## Exercise: comparing band gap, volume per atom and density across crystals of space group Immm

For this exercise, 10 crystals of space group Immm were calculated with SCAN in VASP, and the table gives their band gap, volume per atom and density. The mean atomic mass is taken from the formula, not computed in the calculations.

| crystal | mean atomic mass (u) | band gap (eV) | volume per atom (Å³) | density (g/cm³) |
|---|---|---|---|---|
| Nb2PtSi2 | 87.4 | 0.0 | 15.140 | 9.59 |
| In3As2N | 84.7 | 0.0 | 19.412 | 7.25 |
| In3Sb2N | 100.3 | 0.0 | 23.296 | 7.15 |
| Nb2NiSi2 | 60.1 | 0.0 | 14.117 | 7.07 |
| Nb3WO8 | 49.2 | 0.0 | 11.778 | 6.94 |
| SiSn3O8 | 42.7 | 2.2 | 10.960 | 6.47 |
| Ba2CuO3 | 64.4 | 0.0 | 16.950 | 6.31 |
| LiGe | 39.8 | 0.0 | 19.297 | 3.42 |
| LiSi | 17.5 | 0.0 | 18.964 | 1.53 |
| LiC | 9.5 | 3.8 | 11.572 | 1.36 |

If we order the crystals by volume per atom, the band gap mostly falls along the list. Check LiC and SiSn3O8 for yourself. LiC has the larger volume per atom (11.572 Å³, against 10.960 Å³ for SiSn3O8), yet its band gap (3.8 eV) is larger than that of SiSn3O8 (2.2 eV). A mean volume per atom of 13.229 Å³ is found for the 3 crystals that contain oxygen, and one of 17.400 Å³ for the rest.